Volume per atom and formation energy for a set of crystals that contain selenium

The data set covers 14 crystals that contain selenium. For each of them the table gives the volume per atom and formation energy, calculated with rev-vdW-DF2 in CP2K.

```
crystal            volume per atom (Å³)  formation energy (eV/atom)
Ti4Se7S (P3m1)                    21.63                       −1.20
NbMoSe2S2 (Pm)                    20.09                       −0.97
TiW3Se2S6 (Imm2)                  18.99                       −0.96
W2Se3S (P-3m1)                    20.17                       −0.65
Al2TeSe2 (R3m)                    23.92                       −0.63
WMo3Se8 (Pmm2)                    21.04                       −0.63
Cd2Hg2SeS3 (P3m1)                 27.33                       −0.46
NbPtTe2Se2 (Pm)                   24.94                       −0.39
Pt4Se7S (P3m1)                    20.85                       −0.38
Cu2ZnSnSe4 (I-4)                  24.06                       −0.35
MoSn3Se8 (P-3m1)                  25.51                       −0.26
GeSb2Se4 (R3m)                    26.57                       −0.25
GeBi2Te3Se (R3m)                  31.50                       −0.04
Se3S5 (Cm)                        22.13                        0.13
```

The volume per atom is largest for GeBi2Te3Se, at 31.50 Å³, and smallest for TiW3Se2S6, at 18.99 Å³. On the whole, a larger volume per atom goes with a higher formation energy in this table. Compare Cd2Hg2SeS3 with Se3S5. With 27.33 Å³ against 22.13 Å³, Cd2Hg2SeS3 has a larger volume per atom, yet its formation energy of −0.46 eV/atom is lower than the 0.13 eV/atom of Se3S5. Of the crystals in the table, 3 contain tungsten. Their mean volume per atom is 20.07 Å³, while the others average 24.41 Å³.